The table lists the change in volume per atom and distance to the site's neighbours of 19 point defects in crystals that contain cobalt, calculated with r2SCAN+rVV10 in the unnamed plane-wave code.

```
crystal    crystal structure                      defect  change in volume (%)  mean distance to neighbours (Å)
TiCo2            cubic Laves  Hf-doped, cell of 24 atoms                  1.30                             2.79
CoSn2                 I4/mcm                    6.25% Sb                  0.14                             3.13
Fe4Co3Ni               Im-3m  Mn-doped, cell of 32 atoms                  0.25                             2.46
CoSi2               fluorite  As-doped, cell of 24 atoms                  4.18                             2.55
VCoSi           half-Heusler                    12.5% Pd                  2.56                             2.44
Co                       fcc   W-doped, cell of 27 atoms                  1.64                             2.52
CoRh                    R-3m  Ag-doped, cell of 32 atoms                  0.86                             2.65
CoNiGe2               Pmc2_1                    12.5% Li                  0.60                             2.58
Co3IrSi4                  R3  Fe-doped, cell of 32 atoms                 -1.58                             2.52
Al3Co                 P4/mmm  Au-doped, cell of 32 atoms                  1.91                             2.64
Co3Si               P6_3/mmc  Ga-doped, cell of 24 atoms                  5.38                             2.49
AlFeCo2              Heusler  Si-doped, cell of 32 atoms                 -0.45                             2.40
Hf3Co2Si3               Cmcm                    16.7% Ti                 -1.50                             2.99
CoSi                   P2_13                    6.25% Al                  2.13                             2.56
CoPdO2                  R-3m                      25% Fe                 -0.46                             1.93
Zr6In2Co               P-62m                      25% Mg                 -0.13                             3.12
BaCo2Ge2              I4/mmm                      10% Zn                  1.56                             2.43
TiCoSi                 P-62m  Fe-doped, cell of 27 atoms                  0.08                             2.60
AlCo2Si2               P-3m1  Ge-doped, cell of 45 atoms                  0.50                             2.58
```

Among these crystals, the distance to the site's neighbours is largest for CoSn2 with 6.25% Sb and smallest for CoPdO2 with 25% Fe, at 3.13 Å and 1.93 Å respectively. There is no obvious connection here between the change in volume per atom and the distance to the site's neighbours.